### Volume per atom and minimum optical phonon frequency across crystals of space group P4/mmm

For each of 11 crystals of space group P4/mmm, we calculated the volume per atom and minimum optical phonon frequency with rev-vdW-DF2, using CP2K 2026.2.

```
crystal   volume per atom (Å³)  min. optical phonon at Γ (cm⁻¹)
ZrTiC2                   11.71                            240.2
TiNbCN                   10.46                            236.2
ZrNbC2                   12.13                            216.2
TiAlC2                   10.00                            202.8
ZrHfC2                   12.74                            180.5
CuAu                     14.77                            145.3
AlCoAg2                  14.88                             76.8
SiTeH2                   16.02                             39.4
HfTaGe2                  19.04                             35.9
BaPd2Bi2                 28.78                            −33.3
SiH2S                    12.36                           −111.9
```

Of all the crystals in the table, BaPd2Bi2 has the largest volume per atom (28.78 Å³) and TiAlC2 has the smallest volume per atom (10.00 Å³). On the whole, the higher the minimum optical phonon frequency, the smaller the volume per atom. The trend has exceptions. AlCoAg2 has a higher minimum optical phonon frequency than SiH2S (76.8 cm⁻¹ against −111.9 cm⁻¹), yet its volume per atom, 14.88 Å³, is larger than that of SiH2S, 12.36 Å³. The same kind of exception appears for ZrTiC2 and TiAlC2. With 240.2 cm⁻¹, ZrTiC2 has a higher minimum optical phonon frequency than TiAlC2, which has 202.8 cm⁻¹. Even so, the volume per atom of ZrTiC2 (11.71 Å³) is larger than that of TiAlC2 (10.00 Å³). The 5 crystals that contain carbon have a mean volume per atom of 11.41 Å³, compared with 17.64 Å³ for the rest. A negative value in this table stands for an imaginary phonon frequency. An imaginary frequency means that the structure is not stable in this form.